Computed lattice parameter a and band gap for crystals of space group Pmmm that contain oxygen

For 14 crystals of space group Pmmm that contain oxygen, the lattice parameter a and band gap were calculated with r2SCAN using the unnamed plane-wave code and are given below.

```
crystal     a (Å)  band gap (eV)
Si3GeO8     2.719            4.9
BaSrZrHfO6  4.160            4.0
SrHfSnPbO6  4.115            3.9
ZrHf2SiO8   3.115            2.6
SiGe2SnO8   2.906            2.5
ZrHfTi2O8   3.111            2.3
Zr3SiO8     3.647            1.9
TiGeO4      2.902            1.9
ZrHfGe2O8   3.064            1.8
MgZnCd2O4   3.202            0.6
Ba2YCu3O7   3.811            0.0
Na3InO2     3.367            0.0
BaSrCuO3    3.668            0.0
HfTa3O8     2.989            0.0
```

For these crystals, the band gap and the lattice parameter a appear unrelated. The 4 crystals that contain silicon have a mean band gap of 3.0 eV. For the others, the mean is 1.4 eV.